## Films with (10-10) faces: electron affinity and mean nearest-neighbour distance

This table covers 16 films with (10-10) faces. The electron affinity and mean nearest-neighbour distance shown for each were calculated with r2SCAN, with the unnamed plane-wave code as the code.

| crystal | crystal structure | film | electron affinity (eV) | mean nearest-neighbour distance (Å) |
|---|---|---|---|---|
| LiAgCl2(10-10) | R-3m | 6.4 Å | 4.42 | 2.380 |
| AcN(10-10) | wurtzite | 7.3 Å | 1.59 | 2.385 |
| BaCl2(10-10) | P-62m | 6.9 Å | 1.85 | 3.019 |
| AlP(10-10) | wurtzite | 6.7 Å | 3.80 | 2.297 |
| CdSe(10-10) | wurtzite | 15.2 Å | 4.51 | 2.615 |
| GaAs(10-10) | wurtzite | 7.0 Å | 3.74 | 2.400 |
| ZnHgS2(10-10) | P6_3mc | 10.2 Å | 4.66 | 2.342 |
| CdO(10-10) | wurtzite | 12.6 Å | 5.18 | 2.145 |
| SrCa2F6(10-10) | P-3m1 | 6.8 Å | 1.15 | 2.240 |
| K2TiF6(10-10) | P-3m1 | 14.8 Å | 2.41 | 2.065 |
| MgZnO2(10-10) | R-3m | 5.2 Å | 2.98 | 1.911 |
| SiO2(10-10) | P3_121 | 10.0 Å | 3.86 | 1.590 |
| Zn2CdSe3(10-10) | P6_3mc | 3.5 Å | 3.42 | 2.409 |
| In2S3(10-10) | R-3c | 3.8 Å | 4.34 | 2.473 |
| InAs(10-10) | wurtzite | 7.4 Å | 4.02 | 2.598 |
| Mg2TeSe(10-10) | – | 7 Å, Se at the surface | 3.68 | 2.812 |

For this set of crystals, knowing the mean nearest-neighbour distance tells us little about the electron affinity. The mean nearest-neighbour distance is largest for BaCl2(10-10) (3.019 Å) and smallest for SiO2(10-10) (1.590 Å). With mean nearest-neighbour distances of 2.385 Å and 2.342 Å, AcN(10-10) and ZnHgS2(10-10) are almost level, but the electron affinity separates them clearly: 1.59 eV against 4.66 eV.